# Crystals of two elements: density of states near the Fermi level and net spin moment per atom

The table lists density of states near the Fermi level and net spin moment per atom for 14 crystals of two elements, calculated with PW91 in FLEUR MaX-R8.1. The geometries of the crystals come from an earlier relaxation with PBEsol.

```
crystal              DOS within 0.2 eV of the Fermi level (states/eV per atom)  net moment per atom (μB)
V3Se4 (C2/m)                                                               0.5                     0.281
Nd2Se3 (P-3m1)                                                             5.8                     1.200
MnNi3 (P4/mmm)                                                             1.3                     0.768
Co2Ag (I4/mcm)                                                             0.9                     1.141
Co4Ir (I4/mmm)                                                             1.3                     1.192
MnFe3 (P4/mmm)                                                             1.0                     1.774
Fe3Ge (P6_3/mmc)                                                           0.7                     1.545
MgRu2 (cubic Laves)                                                        1.2                     0.316
Co2Pd (Immm)                                                               1.1                     1.264
Fe4N (Pm-3m)                                                               1.2                     1.630
GaFe3 (P6_3/mmc)                                                           0.7                     1.571
FeNi3 (Pmmn)                                                               0.9                     1.128
FeNi (P4/mmm)                                                              0.6                     1.572
CoPd (Cmmm)                                                                1.0                     1.080
```

In this table, net spin moment per atom and density of states near the Fermi level show no clear relation to each other. In net spin moment per atom, the table spans from V3Se4, at 0.281 μB, up to MnFe3, at 1.774 μB. Although the net spin moment per atom of Nd2Se3 (1.200 μB) is close to that of Co4Ir (1.192 μB), the two differ noticeably in density of states near the Fermi level, with 5.8 states/eV per atom against 1.3 states/eV per atom.